We calculate the density and volume per atom of 13 crystals of the CsCl type. We use PBEsol and run the calculations in the unnamed code. The table below shows the results. Mean atomic mass is a property of the formula. It is not an output of the calculations.

| crystal | mean atomic mass (u) | density (g/cm³) | volume per atom (Å³) |
|---|---|---|---|
| CuO | 39.8 | 7.61 | 8.7 |
| CeAl | 83.6 | 5.83 | 23.8 |
| TiRh | 75.4 | 8.64 | 14.5 |
| MnAl | 41.0 | 5.50 | 12.4 |
| BaTe | 132.5 | 6.11 | 36.0 |
| HfOs | 184.4 | 18.27 | 16.8 |
| LaN | 76.5 | 8.33 | 15.2 |
| CdAg | 110.1 | 10.11 | 18.1 |
| HfN | 96.2 | 14.71 | 10.9 |
| LiF | 13.0 | 2.69 | 8.0 |
| CsI | 129.9 | 4.73 | 45.6 |
| AlPt | 111.0 | 12.87 | 14.3 |
| MoSe | 87.5 | 9.68 | 15.0 |

The mean atomic mass and the volume per atom tend to rise together. A higher mean atomic mass usually goes with a larger volume per atom. An exception is AlPt against CeAl: AlPt has the higher mean atomic mass of the two (111.0 u against 83.6 u), yet its volume per atom of 14.3 Å³ is smaller than that of CeAl (23.8 Å³).